The table lists the elastic constant C44 and bulk modulus of 9 crystals of space group P3m1, as calculated with PBEsol in GPAW. The mean atomic mass is not a result of the calculations but follows from the chemical formula.

\begin{tabular}{lrrr}
\hline
crystal & C44 (GPa) & mean atomic mass (u) & bulk modulus (GPa) \\
\hline
Zn3Cd3Se2S4 & 18.60 & 68.30 & 65 \\
Ga2CS & 34.25 & 45.88 & 96 \\
ZnBeS2 & 37.86 & 34.63 & 86 \\
Ge2SnSe2S & 41.09 & 75.66 & 49 \\
LuYO3 & 87.97 & 62.37 & 157 \\
Si2PbC3 & 93.73 & 49.90 & 168 \\
SiSnC2 & 94.80 & 42.70 & 169 \\
Si2SnC3 & 113.03 & 35.15 & 185 \\
Si2GeC3 & 150.61 & 27.47 & 211 \\
\hline
\end{tabular}

Among the crystals listed, Si2GeC3 has the highest elastic constant C44, at 150.61 GPa, and Zn3Cd3Se2S4 the lowest, at 18.60 GPa. In most cases, the bulk modulus is higher where the elastic constant C44 is higher. One departure is seen for Ge2SnSe2S, whose elastic constant C44 of 41.09 GPa is higher than the 34.25 GPa of Ga2CS, while its bulk modulus of 49 GPa is lower than the 96 GPa of Ga2CS. For the 4 crystals that contain sulfur, the mean elastic constant C44 amounts to 32.95 GPa. For all others it is 108.03 GPa. The elastic constant C44 decreases at every step of the series Si2GeC3 150.61 GPa, Si2SnC3 113.03 GPa, Si2PbC3 93.73 GPa, in which a single element moves down its group.